Crystals that contain lithium: mean nearest-neighbour distance and density of states near the Fermi level

The table below lists the mean nearest-neighbour distance and density of states near the Fermi level of 7 crystals that contain lithium. All values were calculated with PBE in GPAW.

| crystal | structure | mean nearest-neighbour distance (Å) | DOS within 0.2 eV of the Fermi level (states/eV per atom) |
|---|---|---|---|
| LiCu2 | P6/mmm | 2.4625 | 0.289 |
| Li3Zn | I4/mmm | 2.8226 | 0.398 |
| Li4Zn2SnPb | R-3m | 2.8046 | 0.318 |
| LiCuSi | P-62m | 2.4782 | 0.330 |
| Li2MgGa | P6_3/mmc | 2.7070 | 0.463 |
| Li2Pb | cubic Laves | 2.9865 | 0.452 |
| LiIn2 | CdI2 type | 2.9883 | 0.313 |

The mean nearest-neighbour distance ranges from 2.4625 Å for LiCu2 to 2.9883 Å for LiIn2. No clear trend connects the mean nearest-neighbour distance with the density of states near the Fermi level here.